## Results for crystals of space group P-3m1 that contain sulfur: densities of states near the Fermi level

The table lists densities of states near the Fermi level for 7 crystals of space group P-3m1 that contain sulfur, calculated with LDA in GPAW 26.7.0. Structures used here come from an earlier relaxation with rev-vdW-DF2. The mean atomic mass follows directly from the composition and is not a calculation result.

| crystal | mean atomic mass (u) | DOS within 0.2 eV of the Fermi level (states/eV per atom) |
|---|---|---|
| MoSnS4 | 57.15 | 0.235 |
| MoSn2Se4S2 | 79.26 | 0.236 |
| Ga2Ge2S5 | 49.45 | 0.109 |
| VSn2S6 | 53.41 | 0.323 |
| Ga2FeS4 | 46.22 | 0.672 |
| TiPtS4 | 61.86 | 0.197 |
| VPtS4 | 62.38 | 0.387 |

The highest density of states near the Fermi level in the table belongs to Ga2FeS4 (0.672 states/eV per atom), the lowest to Ga2Ge2S5 (0.109 states/eV per atom). In this table, density of states near the Fermi level and mean atomic mass appear unrelated. Similar density of states near the Fermi level does not imply similar mean atomic mass: MoSnS4 (0.235 states/eV per atom, 57.15 u) and MoSn2Se4S2 (0.236 states/eV per atom, 79.26 u) are an example.